## Calculated work function and density of states near the Fermi level for films that contain hafnium

Listed below are the work function and density of states near the Fermi level of 9 films that contain hafnium. The values were calculated with VASP 6.6.1 at the PBEsol level. Prior to these calculations, all structures were relaxed with PBE.

\begin{tabular}{lrrrr}
\hline
crystal & crystal structure & film & work function (eV) & DOS within 0.2 eV of the Fermi level (states/eV per atom) \\
\hline
ScHf2(11-20) & – & 10 Å, Sc at the surface & 3.050 & 0.88 \\
ZrHfTi2N4(11-20) & R-3m & 7.8 Å & 3.069 & 0.54 \\
HfTi4N5(001) & Immm & 22.9 Å & 3.091 & 0.44 \\
ZrHfSi2(100) & – & 11 Å, Zr at the surface & 3.669 & 0.54 \\
Hf2Nb(11-20) & – & 10 Å, Nb at the surface & 3.999 & 1.76 \\
HfSn2(0001) & P6\_222 & 10.3 Å & 4.061 & 0.68 \\
HfCoNiSi2(100) & I-4m2 & 3.7 Å & 4.490 & 0.58 \\
HfTiSi4(010) & Amm2 & 7.2 Å & 4.578 & 0.72 \\
Hf2PtSi3(001) & – & 8 Å, Pt at the surface & 4.885 & 0.71 \\
\hline
\end{tabular}

The highest density of states near the Fermi level is found for Hf2Nb(11-20) (1.76 states/eV per atom), the lowest for HfTi4N5(001) (0.44 states/eV per atom). No clear relation between work function and density of states near the Fermi level is apparent in this set.